# Formation energy and band gap of crystals of space group R-3

This table covers formation energy and band gap for 10 crystals of space group R-3. The numbers come from calculations. They were run in Quantum ESPRESSO 7.5 with PBE. The atomic mass values are not results of the calculations. They follow from the composition in the formula.

| crystal | mean atomic mass (u) | formation energy (eV/atom) | band gap (eV) |
|---|---|---|---|
| MgZrB2O6 | 23.3 | −2.804 | 4.2 |
| La2ZnMoO6 | 53.5 | −2.510 | 0.0 |
| ZrZnB2O6 | 27.4 | −2.492 | 4.1 |
| ZrHgB2O6 | 40.9 | −2.270 | 2.3 |
| VInB2O6 | 28.3 | −2.165 | 0.3 |
| Na2LiOs2O6 | 48.1 | −1.272 | 0.0 |
| MoSnH2O6 | 31.3 | −1.249 | 1.7 |
| Al7CCl12 | 31.3 | −0.885 | 0.0 |
| In7CCl12 | 62.1 | −0.730 | 0.0 |
| Ga7CCl12 | 46.3 | −0.657 | 0.0 |

There is an inverse trend here. Where the band gap is larger, the mean atomic mass is mostly lower. An exception is ZrHgB2O6 compared with VInB2O6. Its band gap is larger: 2.3 eV versus 0.3 eV. Its mean atomic mass is higher: 40.9 u versus 28.3 u. The mean band gap is 3.5 eV for the 3 crystals that contain zirconium. It is 0.3 eV for the remaining ones.

These calculations do not show whether every crystal here can be made. Some exist only on paper.